## Calculated maximum zone-centre phonon frequency without LO shift and refractive index of crystals of space group C2/c

Listed below are 10 crystals of space group C2/c together with their maximum zone-centre phonon frequency without LO shift and refractive index. These values were obtained from PBEsol calculations in the unnamed plane-wave code.

```
crystal    max. phonon at Γ, no LO shift (cm⁻¹)  long-wavelength refractive index
LaNbO4                                   782.48                              2.22
Ta2O5                                    943.67                              2.38
BiO2                                     633.28                              2.72
Ca2VN3                                   932.73                              2.66
CaMgSi2O6                               1044.23                              1.75
YNbO4                                    798.56                              2.22
CaCdSi2O6                               1036.41                              1.81
CaZnSi2O6                               1023.43                              1.82
YTaO4                                    804.90                              2.17
ThTi2O6                                  721.04                              2.40
```

- Of the crystals in the table, BiO2 has the highest refractive index, at 2.72, and CaMgSi2O6 has the lowest, at 1.75.
- The refractive index tends to decrease as the maximum zone-centre phonon frequency without LO shift increases. Crystals whose maximum zone-centre phonon frequency without LO shift is higher mostly show a lower refractive index.
- One exception is Ca2VN3, compared with LaNbO4. Although the maximum zone-centre phonon frequency without LO shift of Ca2VN3 is higher (932.73 cm⁻¹ against 782.48 cm⁻¹), its refractive index (2.66) is higher than that of LaNbO4 (2.22).
- For the 3 crystals in the table that contain silicon, the mean refractive index amounts to 1.79. The remaining crystals average 2.40.